This table gives calculated mean nearest-neighbour distance and surface energy for 13 films that contain gallium. All values come from PET-MAD-S 1.6+D3(BJ) calculations that we run in UPET.

| crystal | crystal structure | film | mean nearest-neighbour distance (Å) | surface energy (J/m²) |
|---|---|---|---|---|
| Ga2InAs3(100) | Imm2 | 4.1 Å | 2.4401 | 0.63 |
| GaIn2As3(100) | Imm2 | 4.2 Å | 2.4739 | 0.60 |
| GaB2As3(100) | Imm2 | 7.2 Å | 2.0972 | 1.16 |
| CaGa2P2(11-20) | P6_3/mmc | 5.8 Å | 2.4008 | 1.17 |
| GaAlAs2(010) | Cm | 7.9 Å | 2.4184 | 0.84 |
| GaAs(110) | zinc blende | 4.0 Å | 2.4022 | 0.68 |
| AlGa3P2N2(010) | Cm | 3.5 Å | 1.9491 | 0.81 |
| AlGaInAs3(11-20) | P3m1 | 8.3 Å | 2.4616 | 0.78 |
| Al2GaAs2P(010) | Cm | 6.0 Å | 2.3718 | 1.04 |
| Al3GaAsP3(11-20) | R3m | 3.9 Å | 2.3035 | 0.87 |
| Ga2BiSb(110) | I-42d | 6.7 Å | 2.6683 | 0.61 |
| GaInN2(11-20) | P3m1 | 8.4 Å | 1.9539 | 1.62 |
| GaP(10-10) | wurtzite | 10.0 Å | 2.3052 | 0.94 |

Ga2BiSb(110) has the largest mean nearest-neighbour distance in the table (2.6683 Å), and AlGa3P2N2(010) has the smallest mean nearest-neighbour distance (1.9491 Å). Crystals with a larger mean nearest-neighbour distance tend to have a lower surface energy. The trend breaks for CaGa2P2(11-20) and AlGa3P2N2(010). Although the mean nearest-neighbour distance of CaGa2P2(11-20) is larger (2.4008 Å, compared with 1.9491 Å for AlGa3P2N2(010)), the surface energy of CaGa2P2(11-20) is higher (1.17 J/m², compared with 0.81 J/m²).